### Volume per atom and density of crystals that contain molybdenum

For 8 crystals that contain molybdenum, the volume per atom and density below were calculated with r2SCAN+D3(BJ) using VASP 6.6.1.

| crystal | structure | volume per atom (Å³) | density (g/cm³) |
|---|---|---|---|
| W3MoS8 | R3m | 17.92 | 6.979 |
| W3MoS8 | Imm2 | 17.94 | 6.972 |
| W2Mo2SeS7 | P3m1 | 18.22 | 6.555 |
| NbMo3SeS7 | Pm | 18.47 | 5.127 |
| WMo3Se8 | Imm2 | 20.48 | 7.454 |
| ReMoSe4 | P-6m2 | 20.50 | 8.076 |
| W3MoTe3SeS4 | Pm | 21.13 | 8.106 |
| MoS3 | P4/ncc | 23.53 | 3.389 |

Of these crystals, W3MoTe3SeS4 has the highest density, at 8.106 g/cm³, and MoS3 the lowest density, at 3.389 g/cm³. Across these crystals, volume per atom and density vary without a clear connection. Mean atomic mass in u, divided by volume per atom in Å³ and multiplied by 1.6605, gives the density in g/cm³. Of the crystals, 5 contain tungsten. Their mean density is 7.213 g/cm³, against 5.531 g/cm³ for the rest.

These calculations say nothing about whether every crystal listed can be made. Some of them exist only on paper.